**Table of elastic constant C33, formation energy and shear modulus: crystals of space group P4/mmm**

The elastic constant C33, formation energy and shear modulus of 16 crystals of space group P4/mmm were computed with GPAW, using PBE, and are shown in the following table. Unlike the other columns, the mean atomic mass is taken from the formula, not from the calculations.

```
crystal    C33 (GPa)  mean atomic mass (u)  formation energy (eV/atom)  shear modulus (GPa)
NbCu             227                 78.23                       0.076                 53.5
TaCrC2           617                 64.24                      −0.218                184.4
TaMoC2           670                 75.23                      −0.274                189.0
TiAl             172                 37.42                      −0.406                 69.2
LaAu3             94                182.45                      −0.516                 12.7
Y2ZnRh           108                 86.53                      −0.609                 30.6
NaCuI2            41                 85.08                      −0.624                 11.0
LaPt2Sn          134                161.94                      −0.720                 21.8
CaMgTi2P4        210                 35.50                      −0.743                 50.5
Sr2AsH            83                 62.79                      −0.850                 25.0
CaMgHf2P4        240                 68.16                      −0.968                 60.2
YAlN2            338                 35.98                      −1.000                132.8
Mg2CdPCl3        109                 42.62                      −1.157                 29.8
CsSnICl2          41                 89.88                      −1.342                  8.9
CsPbBr2Cl         47                107.07                      −1.454                  8.5
Sc2PCl3          188                 37.87                      −1.628                 36.1
```

If one sorts the crystals by elastic constant C33, the shear modulus mostly increases along with it: a higher elastic constant C33 tends to come with a higher shear modulus. The tendency does not hold for NbCu and TiAl. With 227 GPa against 172 GPa, NbCu has the higher elastic constant C33, but with 53.5 GPa against 69.2 GPa, its shear modulus is lower. The highest shear modulus in the table belongs to TaMoC2, at 189.0 GPa. The lowest belongs to CsPbBr2Cl, at 8.5 GPa.